Films that contain zinc: ionisation energy, band gap and electron affinity

We collect here the ionisation energy, band gap and electron affinity of 16 films that contain zinc. PBE calculations in CP2K 2026.2 provide every value. The structures we use had previously been relaxed with a different method, PBEsol.

| crystal | crystal structure | film | ionisation energy (eV) | band gap (eV) | electron affinity (eV) |
|---|---|---|---|---|---|
| BaZn2AsP(101) | – | 8 Å, P at the surface | 4.44 | 0.712 | 3.72 |
| ZnSn2O5(001) | Cmcm | 15.4 Å | 6.48 | 0.756 | 5.72 |
| ZnCdO2(11-20) | R3m | 8.4 Å | 5.66 | 0.801 | 4.86 |
| ZnO(001) | rock salt | 4.3 Å | 5.19 | 0.845 | 4.35 |
| Mg3Zn2HgO6(100) | C2 | 14.7 Å | 5.94 | 1.208 | 4.74 |
| Zn5Te4Se(100) | I-4 | 14.2 Å | 5.18 | 1.239 | 3.94 |
| ZnHgSeS(11-20) | R3m | 6.1 Å | 5.66 | 1.348 | 4.32 |
| MgZnCdO3(010) | Cm | 5.0 Å | 5.47 | 1.492 | 3.98 |
| ZnHgS2(11-20) | P3m1 | 7.9 Å | 5.92 | 1.597 | 4.32 |
| Mg4ZnO5(110) | C2/m | 8.5 Å | 4.94 | 1.609 | 3.33 |
| Zn2GeO4(110) | I-42d | 10.1 Å | 7.81 | 1.787 | 6.02 |
| Zn2SiO4(010) | Pbam | 14.1 Å | 5.70 | 1.996 | 3.71 |
| Zn2TeSe(100) | Pmn2_1 | 8.3 Å | 5.43 | 2.158 | 3.27 |
| Zn3CdHgS5(11-20) | R3m | 3.9 Å | 5.99 | 2.329 | 3.67 |
| ZnCdSeS(11-20) | P3m1 | 4.0 Å | 6.09 | 2.581 | 3.51 |
| Mg5ZnO6(100) | C2/m | 12.7 Å | 5.26 | 3.325 | 1.93 |

Mg5ZnO6(100) has the smallest electron affinity of the set and Zn2GeO4(110) the largest, with 1.93 eV and 6.02 eV. As a rule, the crystals with the larger band gap show the smaller electron affinity. Compare Zn2GeO4(110) with BaZn2AsP(101): the band gap of Zn2GeO4(110), 1.787 eV, exceeds that of BaZn2AsP(101), 0.712 eV, yet the electron affinity of Zn2GeO4(110), 6.02 eV, is larger than the 3.72 eV of BaZn2AsP(101).